Band gap and formation energy of crystals that contain lanthanum

We take 14 crystals that contain lanthanum and compare their band gap and formation energy, calculated with r2SCAN using VASP 6.6.1.

```
crystal            band gap (eV)  formation energy (eV/atom)
LaCoPb2 (Cmcm)              0.00                     -0.2488
La2CuAu (P4/mmm)            0.00                     -0.4902
LaCdIr (P-62m)              0.00                     -0.6036
LaGa3Cu (I4mm)              0.00                     -0.6140
LaB6 (Pm-3m)                0.00                     -0.6307
La3Ir2 (R-3)                0.00                     -0.7676
La3Au4 (R-3)                0.00                     -0.9275
La2SbTe3 (P4/nmm)           0.00                     -1.5574
NaLaTa2O6 (Fm-3m)           0.00                     -3.0179
La2TiFeO6 (Amm2)            1.17                     -3.0260
SrLaNb2O6 (I-42m)           0.00                     -3.1061
LaMgScO4 (I4mm)             3.21                     -3.2994
CaLaAlO4 (I4mm)             3.46                     -3.5349
La2O3 (R-3c)                4.24                     -3.7089
```

As the band gap goes up, the formation energy mostly goes down. Compare La2TiFeO6 and SrLaNb2O6. The band gap of La2TiFeO6 is larger (1.17 eV against 0.00 eV), but its formation energy is higher (-3.0260 eV/atom against -3.1061 eV/atom).